The effective hole mass and band gap given below for 11 crystals of 5 elements come from calculations with PBE in VASP. The mean atomic mass needs no calculation, as it follows from the formula alone.

| crystal | hole mass (mₑ) | mean atomic mass (u) | band gap (eV) |
|---|---|---|---|
| CsRbCdSnI6 (P2/m) | 0.326 | 121 | 0.849 |
| CsRbCdSnI6 (Pm) | 0.313 | 121 | 0.855 |
| MgCd5Te3Se2S (Cm) | 0.217 | 97 | 0.529 |
| CdHgSb2S4Cl2 (Pmn2_1) | 1.451 | 76 | 1.423 |
| Al8In2Sb4AsP5 (Cm) | 0.290 | 58 | 0.552 |
| BaHfTiSnO6 (F-43m) | 0.865 | 58 | 2.306 |
| Ba4Nb2AlFeO12 (Amm2) | 1.414 | 50 | 0.338 |
| Hf2Si4SnPbO16 (Imm2) | 1.903 | 44 | 1.342 |
| Sc2AlGaB2N6 (Cm) | 0.997 | 24 | 2.121 |
| BaSrLi8B4O12 (Cmmm) | 2.401 | 20 | 4.073 |
| KBe2BO3F2 (R32) | 2.674 | 17 | 6.037 |

The mean atomic mass and the effective hole mass broadly move in opposite directions: a higher mean atomic mass usually comes with a smaller effective hole mass. CsRbCdSnI6 (P2/m) and Al8In2Sb4AsP5 go against this tendency: with a mean atomic mass of 121 u, CsRbCdSnI6 (P2/m) exceeds Al8In2Sb4AsP5 (58 u) in this respect, yet its effective hole mass, 0.326 mₑ, is larger than that of Al8In2Sb4AsP5, 0.290 mₑ.